We calculate the formation energies of 11 crystals of space group Immm with PBEsol in VASP and collect the values in the table below. The mean atomic mass is not a result of the calculations but follows from the formula.

| crystal | formation energy (eV/atom) | mean atomic mass (u) |
|---|---|---|
| Hf3CN2 | -1.7195 | 95.9 |
| Zr4NbN5 | -1.8173 | 52.8 |
| Zr3CN2 | -1.6661 | 52.3 |
| Cd3Se2S | -0.4832 | 87.9 |
| In3Pd | -0.2397 | 112.7 |
| La3Au4Sn4 | -0.7877 | 152.7 |
| Ta2NbV2C5 | -0.5550 | 61.7 |
| Co5NiPt2 | -0.0146 | 92.9 |
| CrMo2B12 | -0.2372 | 24.9 |
| Ti3CN2 | -1.6406 | 30.6 |
| Li3Au2F5 | -1.9260 | 51.0 |

The mean atomic mass and the formation energy show no clear relation in this table. Along Ti3CN2 -1.6406 eV/atom, Zr3CN2 -1.6661 eV/atom, Hf3CN2 -1.7195 eV/atom, one element descends its group and the formation energy falls step by step. Co5NiPt2 has the highest formation energy in the table, -0.0146 eV/atom, and Li3Au2F5 the lowest, -1.9260 eV/atom.